Calculated elastic constant C44, maximum zone-centre phonon frequency without LO shift and Young's modulus for crystals that contain indium

The table below lists the elastic constant C44, maximum zone-centre phonon frequency without LO shift and Young's modulus of 13 crystals that contain indium, calculated with PBEsol in VASP.

```
crystal        structure  C44 (GPa)  max. phonon at Γ, no LO shift (cm⁻¹)  Young's modulus (GPa)
GaIn3H12            R-3m       19.9                               1633.29                     52
Sc3Ga2InN6          P3m1       96.8                                656.65                    286
InAuS2              R-3m        5.9                                419.88                     42
AlIn2Sb2P           P3m1       21.3                                316.60                     60
La3InN             Pm-3m       41.2                                313.18                    113
In4AsP3            P-43m       41.1                                309.76                     80
In4SbAsP2          P-42m       33.6                                291.41                     67
Ti2In           P6_3/mmc       50.7                                275.24                    139
AlInPt      half-Heusler       28.7                                220.18                     80
GaInSb2              R3m       21.6                                204.06                     60
NaIn3         Cu3Au type       15.8                                176.10                     37
InCuGe      half-Heusler        3.4                                172.11                      7
InS            rock salt       16.1                                133.15                     41
```

The highest elastic constant C44 in the table belonged to Sc3Ga2InN6, at 96.8 GPa, and the lowest to InCuGe, at 3.4 GPa. In most cases, the crystals with the higher Young's modulus also showed the higher elastic constant C44. The trend did not hold for InAuS2 compared with NaIn3. Although InAuS2 had the higher Young's modulus (42 GPa versus 37 GPa), its elastic constant C44 (5.9 GPa) was lower than that of NaIn3 (15.8 GPa).